The effective electron mass and effective hole mass in this table come from PBEsol calculations in FLEUR MaX-R8.1 and cover 7 sheets that contain gallium. Structure relaxation was done earlier with r2SCAN, and I kept those structures here.

```
crystal  electron mass (mₑ)  hole mass (mₑ)
GaInTe2                0.12           2.660
GaSe                   0.15           2.737
GaInSe2                0.15           3.260
Ga2TeSe                0.15           0.190
GaInSeS                0.20           0.283
GaInS2                 0.21           3.224
GaN                    0.24           1.192
```

I looked for a link between effective electron mass and effective hole mass here and did not find a clear one. Effective electron mass ranges from 0.12 mₑ for GaInTe2 up to 0.24 mₑ for GaN.